### Computed mean nearest-neighbour distance and density for crystals that contain scandium

We calculated the mean nearest-neighbour distance and density of 19 crystals that contain scandium. The calculations used PET-MAD-S 1.6 and were run in UPET. The calculations do not give the mean atomic mass. It is derived from the formula of each crystal.

\begin{tabular}{lrrrr}
\hline
crystal & structure & mean nearest-neighbour distance (Å) & mean atomic mass (u) & density (g/cm³) \\
\hline
ScZr3 & Cu3Au type & 3.22 & 79.66 & 5.58 \\
Lu3ScAg4 & Im-3m & 3.03 & 125.17 & 9.67 \\
Sc2In & P6\_3/mmc & 2.99 & 68.24 & 4.91 \\
ScGe2SbTe2 & P4mm & 2.94 & 94.53 & 6.52 \\
ScGaGeTe4 & I-4m2 & 2.91 & 99.67 & 5.78 \\
ScAgSn & half-Heusler & 2.81 & 90.51 & 6.61 \\
ScZn3Ag4 & Im-3m & 2.80 & 84.07 & 8.30 \\
LiScS2 & P-6m2 & 2.52 & 29.00 & 2.30 \\
Y2ScAlN4 & C2/m & 2.25 & 38.22 & 5.18 \\
YSc4GaN6 & P2/m & 2.22 & 35.21 & 5.04 \\
Sc2GaN3 & Immm & 2.16 & 33.61 & 5.19 \\
Sc2O3 & P-3m1 & 2.10 & 27.58 & 4.16 \\
ScInO3 & R3c & 2.08 & 41.55 & 5.65 \\
Li4ScNbN4 & P2/m & 2.04 & 22.16 & 3.88 \\
LaScAl2O6 & P4/mmm & 1.99 & 33.38 & 5.46 \\
Sc2HfGeO7 & Cm & 1.88 & 41.18 & 5.07 \\
Sc3Al3Ga5BN12 & P31m & 1.87 & 30.97 & 4.54 \\
ScAgC2 & P4/nmm & 1.81 & 44.21 & 5.71 \\
Sc2Si2O7 & C2/m & 1.71 & 23.46 & 3.38 \\
\hline
\end{tabular}

The mean nearest-neighbour distance ranges from 1.71 Å for Sc2Si2O7 to 3.22 Å for ScZr3. Crystals with a larger mean nearest-neighbour distance mostly have a higher mean atomic mass as well. LiScS2 and ScAgC2 go against this. LiScS2 has a larger mean nearest-neighbour distance (2.52 Å against 1.81 Å), yet its mean atomic mass is lower (29.00 u against 44.21 u).